### Summary of density, minimum direct gap and maximum zone-centre phonon frequency without LO shift for crystals that contain caesium

For 12 crystals that contain caesium, the density, minimum direct gap and maximum zone-centre phonon frequency without LO shift were calculated with PBE in VASP. The results are given in the following table.

| crystal | structure | density (g/cm³) | minimum direct gap (eV) | max. phonon at Γ, no LO shift (cm⁻¹) |
|---|---|---|---|---|
| Cs2SiF6 | Fm-3m | 3.640 | 6.90 | 683 |
| Cs2LiLuCl6 | Fm-3m | 3.759 | 5.37 | 271 |
| CsClO4 | F-43m | 2.922 | 5.28 | 1013 |
| Cs2YAgCl6 | Fm-3m | 3.521 | 4.13 | 275 |
| CsMgBr3 | P6_3/mmc | 3.761 | 4.04 | 309 |
| CsTlBrCl | P4mm | 4.349 | 2.99 | 110 |
| CsCu3S2 | P-3m1 | 3.755 | 1.89 | 414 |
| CsRbAu2Se2 | Amm2 | 5.651 | 1.84 | 221 |
| CsAu | CsCl type | 6.546 | 1.76 | 48 |
| CsO | Immm | 4.474 | 1.72 | 789 |
| Cs2SnI4Br2 | Imm2 | 4.216 | 0.51 | 176 |
| CsHf2InO6 | P4/mmm | 8.151 | 0.46 | 837 |

The density tends to decrease as the minimum direct gap increases. Crystals whose minimum direct gap is larger mostly show a lower density. One exception is CsRbAu2Se2, compared with Cs2SnI4Br2. Although the minimum direct gap of CsRbAu2Se2 is larger (1.84 eV against 0.51 eV), its density (5.651 g/cm³) is higher than that of Cs2SnI4Br2 (4.216 g/cm³).

The results for Cs2SiF6 and CsClO4 do not follow the tendency either. Cs2SiF6 shows the larger minimum direct gap of the two (6.90 eV compared with 5.28 eV), whereas its density, at 3.640 g/cm³, is higher than the value of 2.922 g/cm³ obtained for CsClO4. A mean minimum direct gap of 4.44 eV is obtained for the 4 crystals that contain chlorine, against 2.39 eV for all others. Of the crystals in the table, Cs2SiF6 has the largest minimum direct gap, at 6.90 eV, and CsHf2InO6 has the smallest, at 0.46 eV.